# C-axis product of resistivity and mean free path, mean nearest-neighbour distance and basal-plane Drude plasma energy of crystals that contain aluminium

The table lists c-axis product of resistivity and mean free path, mean nearest-neighbour distance and basal-plane Drude plasma energy for 6 crystals that contain aluminium. All values are calculated with PBEsol in VASP 6.6.1.

| crystal | structure | c-axis product of resistivity and mean free path (×10⁻¹⁶ Ω m²) | mean nearest-neighbour distance (Å) | basal-plane Drude plasma energy (eV) |
|---|---|---|---|---|
| NaAlGa | P4/nmm | 26.8 | 2.8038 | 5.749 |
| Al2PN | R-3m | 19.4 | 2.2190 | 6.251 |
| Al3CoNiCu | P3m1 | 13.4 | 2.4600 | 5.059 |
| TiAlCo | I4mm | 13.0 | 2.4829 | 3.355 |
| Hf2AlRu3 | P-3m1 | 12.3 | 2.6485 | 4.024 |
| TiTaAl2 | P4/mmm | 10.1 | 2.8006 | 5.095 |

C-axis product of resistivity and mean free path shows no clear dependence on mean nearest-neighbour distance among these crystals. Mean nearest-neighbour distance hardly separates NaAlGa and TiTaAl2 (2.8038 Å, 2.8006 Å), but c-axis product of resistivity and mean free path does (26.8 ×10⁻¹⁶ Ω m², 10.1 ×10⁻¹⁶ Ω m²).